**Results for films that contain ruthenium: surface energy and mean nearest-neighbour distance**

The table gives surface energy and mean nearest-neighbour distance of 10 films that contain ruthenium. These are calculated values, obtained with MACE-MPA-0 in MACE.

```
crystal        crystal structure    film  surface energy (J/m²)  mean nearest-neighbour distance (Å)
Ru2AsP(010)               Pmc2_1  13.0 Å                    1.8                                2.306
ZnCoRuGe(110)              F-43m   8.2 Å                    1.4                                2.500
CoRuSiGe(110)               P4mm   8.8 Å                    1.2                                2.382
Al2CoRu(110)              P4/mmm  10.3 Å                    2.1                                2.496
RuGe2(111)              fluorite  13.5 Å                    0.6                                2.518
ZnPdRuPb(110)               P4mm  11.4 Å                    0.7                                2.670
BaRu2As2(101)             I4/mmm  11.8 Å                    1.1                                2.620
YRuBi(110)          half-Heusler   4.7 Å                    0.7                                2.664
PdRuGe2(010)              Pmn2_1  11.6 Å                    1.6                                2.508
Fe2NiRu(110)              P4/mmm   8.4 Å                    2.0                                2.458
```

In most cases, a larger mean nearest-neighbour distance goes with a lower surface energy. The trend fails for Al2CoRu(110) and Ru2AsP(010). Of the two, Al2CoRu(110) has the larger mean nearest-neighbour distance, at 2.496 Å against 2.306 Å. Yet its surface energy of 2.1 J/m² is higher than the 1.8 J/m² of Ru2AsP(010). A similar mean nearest-neighbour distance does not mean a similar surface energy. ZnCoRuGe(110) and Al2CoRu(110) show 2.500 Å and 2.496 Å, but 1.4 J/m² and 2.1 J/m². The surface energy of Al2CoRu(110) is the highest in the set (2.1 J/m²). The surface energy of RuGe2(111) is the lowest (0.6 J/m²).